## Shortest interatomic distance, volume per atom and density in a set of crystals with the diamond structure

Listed here are 18 crystals with the diamond structure with their shortest interatomic distance, volume per atom and density, calculated at the PBEsol level using the unnamed plane-wave code.

```
crystal,shortest distance (Å),volume per atom (Å³),density (g/cm³)
C,1.539,5.6,3.55
B,1.746,8.2,2.19
Mn,2.114,14.6,6.27
Cr,2.169,15.7,5.50
Cu,2.265,17.9,5.90
Si,2.353,20.1,2.33
Ge,2.458,22.9,5.28
Ga,2.493,23.8,4.85
Nb,2.514,24.6,6.31
Ta,2.600,27.1,11.11
Sc,2.725,31.1,2.40
Hf,2.761,32.4,9.15
Sn,2.832,35.0,5.64
La,2.842,35.3,6.53
Mg,2.937,39.0,1.03
Sb,2.974,40.5,4.99
Te,3.057,44.0,4.82
Ba,3.206,50.8,4.49
```

Of the crystals in the table, Ba has the largest volume per atom (50.8 Å³) and C the smallest (5.6 Å³). Sorted by volume per atom, the crystals stand in exactly the same order as sorted by shortest interatomic distance.